## Summary of lattice parameter b, formation energy and band gap for crystals of space group Ama2 that contain oxygen

Below are the lattice parameter b, formation energy and band gap of 10 crystals of space group Ama2 that contain oxygen, as calculated using PBE in VASP 6.6.1.

```
crystal     b (Å)  formation energy (eV/atom)  band gap (eV)
Fe2PbO4     9.458                     -1.1288           1.53
MgCuO2      7.924                     -1.4812           0.00
MgCoO2      7.870                     -1.6286           0.40
Ga2PbO4     9.530                     -1.6676           3.45
MgSnO2      7.365                     -1.8150           1.09
MgZnO2      7.902                     -2.0349           1.87
BaTiSnPbO6  7.822                     -2.2412           2.77
Al2PbO4     9.319                     -2.5086           3.96
CaMgO2      8.375                     -2.6774           3.06
La2YNbO7    7.560                     -3.3614           2.99
```

The data suggest that the formation energy is generally lower for crystals with a larger band gap. Compare Ga2PbO4 with BaTiSnPbO6: band gap 3.45 eV against 2.77 eV, formation energy -1.6676 eV/atom against -2.2412 eV/atom. Here the larger band gap comes with a higher formation energy, contrary to the tendency. For band gap, the extremes are Al2PbO4 at 3.96 eV and MgCuO2 at 0.00 eV, the former being the largest and the latter the smallest in the table. For the 5 entries that contain magnesium, the mean band gap is 1.28 eV. The remaining entries have a mean of 2.94 eV.